The table below lists the band gap and volume per atom of 6 crystals of space group R3m that contain tellurium, all calculated with r2SCAN in GPAW.

```
crystal     band gap (eV)  volume per atom (Å³)
LiBTe2               0.00                  23.6
CdGeTeS              0.27                  25.1
NbCu3Te3Se           1.08                  25.6
NbAu3Te3Se           1.13                  30.2
NbAg3Te3Se           1.16                  32.1
SnTe                 0.36                  32.6
```

- Crystals with a larger volume per atom tend to have a larger band gap as well.
- One deviation concerns SnTe and NbAu3Te3Se, where the volume per atom is larger for SnTe (32.6 Å³, compared with 30.2 Å³ for NbAu3Te3Se) but the band gap of SnTe (0.36 eV) is smaller than that of NbAu3Te3Se (1.13 eV).
- On average, crystals that contain niobium (3 of them) show a band gap of 1.12 eV, and the others one of 0.21 eV.